Table of minimum direct gap, mean nearest-neighbour distance and density for crystals of space group P3m1

I ran PBE+D3(BJ) calculations in GPAW 26.7.0 for 9 crystals of space group P3m1 and collected their minimum direct gap, mean nearest-neighbour distance and density in the table below. Unlike the calculated columns, the mean atomic mass needs nothing beyond the formula.

| crystal | minimum direct gap (eV) | mean nearest-neighbour distance (Å) | density (g/cm³) | mean atomic mass (u) |
|---|---|---|---|---|
| MgSiN2 | 1.6 | 1.786 | 3.08 | 20 |
| Ga8SeS7 | 1.4 | 2.371 | 4.04 | 54 |
| MoSnTeO8 | 1.5 | 1.802 | 4.37 | 43 |
| ZnSiN2 | 0.7 | 1.784 | 4.79 | 30 |
| Ga3AlAs4 | 0.6 | 2.463 | 4.82 | 67 |
| Ga8Te2Se5S | 0.4 | 2.483 | 5.02 | 77 |
| BiTeI | 1.1 | 3.117 | 6.93 | 154 |
| Bi3As3Te4Se2 | 0.2 | 2.899 | 7.57 | 127 |
| W3MoTe2Se6 | 1.1 | 2.566 | 9.16 | 115 |

I find the largest minimum direct gap for MgSiN2, 1.6 eV, and the smallest minimum direct gap for Bi3As3Te4Se2, 0.2 eV. I see a tendency for the density to run against the minimum direct gap: where the minimum direct gap is larger, the density is mostly lower. I find that W3MoTe2Se6 and Ga8Te2Se5S break the tendency. W3MoTe2Se6 has the larger minimum direct gap (1.1 eV to 0.4 eV), while its density, 9.16 g/cm³, is higher than that of Ga8Te2Se5S, 5.02 g/cm³.